The values of defect formation energy and maximum gap near the Fermi level in this table are calculated, not measured. They come from r2SCAN+D3(BJ) runs in GPAW 26.7.0 for 7 point defects in crystals that contain sulfur.

```
crystal    crystal structure                                            defect  defect formation energy (eV)  max. gap near the Fermi level (eV)
WMo3Se2S6                 Cm         S vacancy (site 2 of 6), cell of 23 atoms                          3.60                                0.33
MoSeS                  P-3m1                  S interstitial, cell of 37 atoms                          1.35                                0.33
ZrHfSe2S2                 Pm                  H interstitial, cell of 25 atoms                          0.90                                0.89
Mo3TeSeS4                 Cm  Se-on-S antisite (site 2 of 4), cell of 27 atoms                          0.46                                0.92
Mo4Se3S5                  Cm  Se-on-S antisite (site 4 of 5), cell of 24 atoms                          0.45                                0.93
Mo4TeSeS6                 Cm  Se-on-S antisite (site 4 of 6), cell of 24 atoms                          0.40                                0.65
Sn4SeS7                   Cm                  O interstitial, cell of 25 atoms                         -0.44                                0.93
```

In this table, the maximum gap near the Fermi level tends to be smaller where the defect formation energy is higher. Compare the Se-on-S antisite in Mo3TeSeS4 with the Se-on-S antisite in Mo4TeSeS6. The defect formation energy of the Se-on-S antisite in Mo3TeSeS4 is higher, at 0.46 eV versus 0.40 eV. Its maximum gap near the Fermi level, at 0.92 eV versus 0.65 eV, is larger all the same. The defects are neutral. Their energies are for atoms exchanged with the pure elements.